## Calculated formation energy and maximum zone-centre phonon frequency without LO shift for crystals that contain copper

This page collects calculated values of formation energy and maximum zone-centre phonon frequency without LO shift for 17 crystals that contain copper. All calculations were carried out in MACE 0.3.16 with MACE-MPA-0.

```
crystal      structure  formation energy (eV/atom)  max. phonon at Γ, no LO shift (cm⁻¹)
CuW          CsCl type                      0.5607                                 206.1
VCu2Sn            Ama2                      0.0652                                 214.5
CoNi2Cu3Sn2         Pm                     -0.0219                                 217.2
ZrTiCu2           P4mm                     -0.0832                                 225.3
CoCu          I4_1/amd                      0.1540                                 230.1
CoNi2Cu4Pt      P4/mmm                      0.0351                                 236.3
CoCu              Amm2                      0.1517                                 239.5
AlCuPt2         P4/mmm                     -0.7119                                 249.3
ScCuP2          P4/nmm                     -0.8189                                 287.1
Al2Ni3Cu3         R-3m                     -0.2942                                 304.0
CuBiO2            P3m1                     -0.7499                                 326.2
Al2CuPt           P2_1                     -0.6604                                 346.0
Al2Ni2CuPt       P-4m2                     -0.2054                                 363.3
Cu2SeO            P3m1                     -0.2488                                 428.1
SrCuSnO4          I4mm                     -1.6367                                 587.0
GaIn3Cu4O8        P2/m                     -1.3031                                 649.5
AlCuSi2O6         C2/c                     -2.6083                                1122.8
```

Among the crystals listed, AlCuSi2O6 has the highest maximum zone-centre phonon frequency without LO shift, at 1122.8 cm⁻¹, while CuW has the lowest, at 206.1 cm⁻¹. In general, the formation energy falls as the maximum zone-centre phonon frequency without LO shift rises, though not in every case. The trend does not hold for Cu2SeO and ScCuP2. Although the maximum zone-centre phonon frequency without LO shift of Cu2SeO is higher (428.1 cm⁻¹ compared with 287.1 cm⁻¹), its formation energy of -0.2488 eV/atom is higher than the -0.8189 eV/atom of ScCuP2. For the 5 entries that contain oxygen, the maximum zone-centre phonon frequency without LO shift averages 622.7 cm⁻¹. The corresponding mean for the other entries is 259.9 cm⁻¹.